Crystals of space group P2/c that contain silicon: density and lattice parameter a

With VASP, the density and lattice parameter a were computed at the PBEsol level for 11 crystals of space group P2/c that contain silicon, which are collected in the following table.

```json
[
  {"crystal": "HfNiSi4", "density (g/cm³)": 6.623, "a (Å)": 5.74},
  {"crystal": "TiNiSi4", "density (g/cm³)": 4.628, "a (Å)": 5.73},
  {"crystal": "Hf2SiGeO8", "density (g/cm³)": 7.305, "a (Å)": 5.58},
  {"crystal": "Si4SnC", "density (g/cm³)": 3.785, "a (Å)": 5.29},
  {"crystal": "TiSiO4", "density (g/cm³)": 3.900, "a (Å)": 5.16},
  {"crystal": "ZrHfSi4", "density (g/cm³)": 6.620, "a (Å)": 4.96},
  {"crystal": "Ti2SiGe3", "density (g/cm³)": 6.277, "a (Å)": 4.93},
  {"crystal": "ZrNbSi4", "density (g/cm³)": 5.381, "a (Å)": 4.90},
  {"crystal": "ZrTiSi4", "density (g/cm³)": 4.619, "a (Å)": 4.87},
  {"crystal": "HfTiSi4", "density (g/cm³)": 6.329, "a (Å)": 4.84},
  {"crystal": "TiSiGe", "density (g/cm³)": 5.616, "a (Å)": 4.84}
]
```

A mean lattice parameter a of 4.91 Å is obtained for the 3 crystals that contain zirconium, compared with 5.26 Å for the others. When the crystals are ordered by density, the values of the lattice parameter a show no clear trend.